## Overview of the calculated change in volume per atom and distance to the site's neighbours of zinc-doped crystals

Calculations with r2SCAN+rVV10, carried out in the unnamed plane-wave code, provided the change in volume per atom and distance to the site's neighbours of the 9 zinc-doped crystals given in the table.

| crystal | crystal structure | defect | change in volume (%) | mean distance to neighbours (Å) |
|---|---|---|---|---|
| Al2Os | I4/mmm | Zn-doped, −1.6% biaxial strain in the (001) plane, cell of 48 atoms | -0.05 | 2.7870 |
| GaCuTe2 | I-42d | Zn-doped, +1.6% biaxial strain in the (001) plane, cell of 32 atoms | 1.19 | 2.6612 |
| Ga2In2Se3S | P3m1 | Zn-doped, cell of 32 atoms | -1.01 | 2.4941 |
| CdSiP2 | I-42d | Zn-doped, cell of 32 atoms | 0.72 | 2.3388 |
| CuAgHgSnS4 | I-4 | Zn-doped, cell of 64 atoms | 0.71 | 2.3346 |
| CaF2 | fluorite | Zn-doped, cell of 24 atoms | -1.69 | 2.2659 |
| Ba2In2O5 | Ima2 | Zn-doped, cell of 36 atoms | -1.78 | 2.1646 |
| SrTiO3 | cubic perovskite | Zn-doped, cell of 40 atoms | 0.45 | 2.0025 |
| HfSiO4 | I4_1/amd | Zn-doped, cell of 48 atoms | 1.49 | 1.8168 |

The change in volume per atom does not follow the distance to the site's neighbours in any clear way for these crystals. Of the crystals listed, Zn-doped HfSiO4 has the largest change in volume per atom (1.49 %) and Zn-doped Ba2In2O5 the smallest change in volume per atom (-1.78 %).